# Density and Young's modulus across crystals that contain indium

For 12 crystals that contain indium, we calculated the density and Young's modulus with PET-OMAD-S, using UPET 0.3.1, and collect the results here. The mean atomic mass column is taken from the formulas rather than computed.

```json
[
  {"crystal": "In2Cu3Au3", "structure": "Amm2", "mean atomic mass (u)": 126.40, "density (g/cm³)": 13.050, "Young's modulus (GPa)": 65.9},
  {"crystal": "GaIn2Sb2As", "structure": "Imm2", "mean atomic mass (u)": 102.97, "density (g/cm³)": 5.649, "Young's modulus (GPa)": 55.5},
  {"crystal": "AlGaIn6Sb4As4", "structure": "Pm", "mean atomic mass (u)": 98.27, "density (g/cm³)": 5.460, "Young's modulus (GPa)": 58.5},
  {"crystal": "InAlSb2", "structure": "I-42d", "mean atomic mass (u)": 96.33, "density (g/cm³)": 5.051, "Young's modulus (GPa)": 60.1},
  {"crystal": "In2CS", "structure": "R3m", "mean atomic mass (u)": 68.43, "density (g/cm³)": 5.514, "Young's modulus (GPa)": 81.3},
  {"crystal": "Al3Ga3In2As6N2", "structure": "C2", "mean atomic mass (u)": 62.33, "density (g/cm³)": 5.034, "Young's modulus (GPa)": 99.5},
  {"crystal": "GaInSb2N4", "structure": "R3m", "mean atomic mass (u)": 60.51, "density (g/cm³)": 6.559, "Young's modulus (GPa)": 32.1},
  {"crystal": "AlInS3", "structure": "R-3", "mean atomic mass (u)": 47.60, "density (g/cm³)": 4.067, "Young's modulus (GPa)": 94.8},
  {"crystal": "Y3Al2GaIn2N8", "structure": "Cm", "mean atomic mass (u)": 45.76, "density (g/cm³)": 6.398, "Young's modulus (GPa)": 207.6},
  {"crystal": "Al3Ga3InN7", "structure": "Cm", "mean atomic mass (u)": 35.93, "density (g/cm³)": 5.186, "Young's modulus (GPa)": 237.5},
  {"crystal": "ScAl2InN4", "structure": "Pm", "mean atomic mass (u)": 33.72, "density (g/cm³)": 4.509, "Young's modulus (GPa)": 187.2},
  {"crystal": "GaInB2N4", "structure": "R3m", "mean atomic mass (u)": 32.77, "density (g/cm³)": 5.773, "Young's modulus (GPa)": 184.6}
]
```

On the whole, entries whose Young's modulus is higher show a lower mean atomic mass. In2Cu3Au3 runs against this trend: its Young's modulus is higher than that of GaInSb2N4 (65.9 GPa against 32.1 GPa), yet its mean atomic mass, at 126.40 u, is higher than the 60.51 u of GaInSb2N4.

A further case is Y3Al2GaIn2N8 against GaInB2N4. With 207.6 GPa, Y3Al2GaIn2N8 has the higher Young's modulus (against 184.6 GPa), but its mean atomic mass is higher, at 45.76 u compared with 32.77 u. The highest Young's modulus in the table belongs to Al3Ga3InN7 (237.5 GPa), the lowest to GaInSb2N4 (32.1 GPa). Taken as a group, the 4 crystals that contain antimony have a mean Young's modulus of 51.5 GPa, while the others have one of 144.8 GPa.